### Band gaps of crystals that contain ruthenium

For 8 crystals that contain ruthenium, the band gaps were calculated with G0W0@PBEsol using VASP. The results are collected in the following table. The underlying structures are those obtained from an earlier relaxation with r2SCAN. The column for mean atomic mass requires no calculation, since it is determined by the chemical formula.

```
crystal                mean atomic mass (u)  band gap (eV)
ZrRuTe (half-Heusler)                 106.6           1.18
TiRuTe (half-Heusler)                  92.2           1.13
RuS2 (Pa-3)                            55.1           0.71
Ru4Si3Ge (R3)                          70.1           0.27
PtRu (CsCl type)                      148.1           0.00
GaRu (CsCl type)                       85.4           0.00
AlRu (CsCl type)                       64.0           0.00
AgRu (CsCl type)                      104.5           0.00
```

Comparing the columns for mean atomic mass and band gap reveals no consistent trend.